Formation energy, density of states near the Fermi level and Fermi velocity computed for crystals that contain tin

For 6 crystals that contain tin, the table reports formation energy, density of states near the Fermi level and Fermi velocity as obtained from calculations with PBE. These calculations were carried out in GPAW.

| crystal | formation energy (eV/atom) | DOS within 0.2 eV of the Fermi level (states/eV per atom) | mean Fermi velocity (×10⁵ m/s) |
|---|---|---|---|
| V2GeSn (P3m1) | 0.56 | 1.1 | 3.0 |
| MnAlNiSn (F-43m) | 0.15 | 0.7 | 3.0 |
| ZnSnBiSb (R3m) | 0.12 | 0.5 | 8.4 |
| InNiAuSn (P3m1) | −0.21 | 0.5 | 7.3 |
| HgSnTeSe (P4/mmm) | −0.22 | 0.4 | 6.3 |
| HgSnSe2 (R-3m) | −0.26 | 0.4 | 6.1 |

Of the crystals listed, V2GeSn has the highest formation energy, at 0.56 eV/atom. The lowest formation energy belongs to HgSnSe2, at −0.26 eV/atom. The data show a tendency for the density of states near the Fermi level and the formation energy to move together. A crystal with a higher density of states near the Fermi level mostly has a higher formation energy.